For 13 crystals that contain selenium, the band gaps were calculated with LDA, using PySCF, and are collected in the table below. These calculations use structures that had already been relaxed with PBEsol. Note on the mass column: these values follow from the formulas and are not calculated results.

| crystal | structure | mean atomic mass (u) | band gap (eV) |
|---|---|---|---|
| TaNbSe3 | Pm | 102.2 | 0.000 |
| Ta3NbSe6 | Pm | 111.0 | 0.000 |
| Pb3TeSe2 | P2/m | 151.2 | 0.000 |
| CrSe | NiAs type | 65.5 | 0.000 |
| HgCdSe2 | P3m1 | 117.7 | 0.000 |
| Ge5Te2Se2S | P1 | 80.8 | 0.157 |
| Cd8Se3S5 | P3m1 | 81.0 | 0.430 |
| ZnCd3Se4 | P-43m | 89.8 | 0.469 |
| Cs2Se3 | Cmc2_1 | 100.5 | 0.574 |
| Zn2TeSe | P-4m2 | 84.3 | 0.774 |
| ZnSe | zinc blende | 72.2 | 1.104 |
| Sr4SeO3 | Pm-3m | 59.7 | 2.561 |
| CdSeO3 | Pnma | 47.9 | 3.076 |

The band gap mostly runs against the mean atomic mass: crystals with a higher mean atomic mass generally show a smaller band gap. Compare Cs2Se3 with CrSe: the mean atomic mass is higher for Cs2Se3 (100.5 u) than for CrSe (65.5 u), while the band gap of Cs2Se3 (0.574 eV) is larger than that of CrSe (0.000 eV). This is an exception to the tendency.